# Calculated defect formation energy and maximum shift of a host atom of fluorine interstitials

None of the numbers below were measured. The defect formation energy and maximum shift of a host atom of these 10 fluorine interstitials were calculated with PBE in VASP.

| crystal | crystal structure | defect | defect formation energy (eV) | max. shift of a host atom (Å) |
|---|---|---|---|---|
| ReTeS | F-43m | F interstitial, cell of 25 atoms | −1.645 | 0.03 |
| GaInP2 | P-4m2 | F interstitial, cell of 33 atoms | −1.050 | 0.11 |
| Ga4P3N | P-43m | F interstitial, cell of 33 atoms | −1.222 | 0.11 |
| GaN | wurtzite | F interstitial, cell of 37 atoms | 1.262 | 0.12 |
| Al3GaIn2N6 | Cm | F interstitial, cell of 37 atoms | 0.085 | 0.14 |
| ZnO | zinc blende | F interstitial, cell of 33 atoms | 0.315 | 0.15 |
| Mg4TeSeS2 | P3m1 | F interstitial, cell of 33 atoms | −3.534 | 0.44 |
| Li3BrCl2 | P3m1 | F interstitial, cell of 37 atoms | −1.502 | 0.66 |
| MgF2 | Imma | F interstitial, cell of 25 atoms | 0.218 | 0.94 |
| YSc2N3 | P2/m | F interstitial, cell of 25 atoms | −1.140 | 2.00 |

The F interstitial in GaN has the highest defect formation energy in the table, at 1.262 eV, and the F interstitial in Mg4TeSeS2 the lowest, at −3.534 eV. Whatever the defect formation energy, the maximum shift of a host atom seems to go its own way in this table. The defect energies are for neutral defects, with atoms exchanged with the pure elements.